Calculated volume per atom, formation energy and density of crystals that contain sulfur

We calculate the volume per atom, formation energy and density of 11 crystals that contain sulfur. We use MACE-MPA-0+D3(BJ) and run the calculations in MACE 0.3.16. The table below shows the results. The column of mean atomic mass needs no calculation. The formula determines it.

```
crystal       structure  volume per atom (Å³)  mean atomic mass (u)  formation energy (eV/atom)  density (g/cm³)
NaLiS2             P3m1                18.460                    24                      -0.993             2.12
AlGaCu2S4           I-4                18.282                    44                      -0.771             4.00
ZnS           NiAs type                16.000                    49                      -0.620             5.06
P8Se11S              P1                24.850                    57                      -0.012             3.84
HfTiS4         I4_1/amd                21.817                    59                      -1.223             4.50
TiPtS4             P3m1                19.104                    62                      -0.897             5.38
Zr3Hf3S2N6O          Cm                13.286                    65                      -1.881             8.11
InS            P6_3/mmc                27.120                    73                      -0.618             4.50
Sb4Se3S3         P2_1/m                25.816                    82                      -0.331             5.28
W2TeSe2S             Cm                21.195                   114                      -0.526             8.95
Cd5Hg3Te6SeS         P1                32.973                   128                      -0.304             6.42
```

Cd5Hg3Te6SeS has the largest volume per atom in the table, at 32.973 Å³. Zr3Hf3S2N6O has the smallest, at 13.286 Å³. The table shows a trend. The volume per atom is usually larger in crystals whose formation energy is higher. An exception is ZnS against HfTiS4: ZnS has the higher formation energy of the two (-0.620 eV/atom against -1.223 eV/atom), yet its volume per atom of 16.000 Å³ is smaller than that of HfTiS4 (21.817 Å³). ZnS and InS have nearly the same formation energy, -0.620 eV/atom and -0.618 eV/atom. Their volume per atom differs clearly: 16.000 Å³ against 27.120 Å³.